# A table of computed longitudinal speed of sound, band gap and maximum zone-centre phonon frequency without LO shift for crystals of space group Imm2

We calculated the longitudinal speed of sound, band gap and maximum zone-centre phonon frequency without LO shift of 7 crystals of space group Imm2 with LDA. The runs were done in SIESTA. The table below collects the results.

```
crystal,longitudinal speed of sound (km/s),band gap (eV),"max. phonon at Γ, no LO shift (cm⁻¹)"
TaNbP2,6.5,0.000,410
NiPtMo,5.7,0.000,236
NbNiPt,5.3,0.000,231
Zn3Te2Se,3.9,1.100,230
ZnCd2Hg2Se5,3.5,0.000,221
Cd3Te2Se,3.4,0.536,196
ZnCd2Hg2Te5,3.2,0.173,189
```

TaNbP2 has the highest longitudinal speed of sound in the table, at 6.5 km/s. ZnCd2Hg2Te5 has the lowest, at 3.2 km/s. The order by maximum zone-centre phonon frequency without LO shift matches the order by longitudinal speed of sound without exception.

NbNiPt and Zn3Te2Se have nearly the same maximum zone-centre phonon frequency without LO shift, at 231 cm⁻¹ and 230 cm⁻¹. Their longitudinal speeds of sound differ clearly, at 5.3 km/s and 3.9 km/s. For the 3 crystals that contain cadmium, the longitudinal speed of sound averages 3.4 km/s. For the others, it averages 5.3 km/s.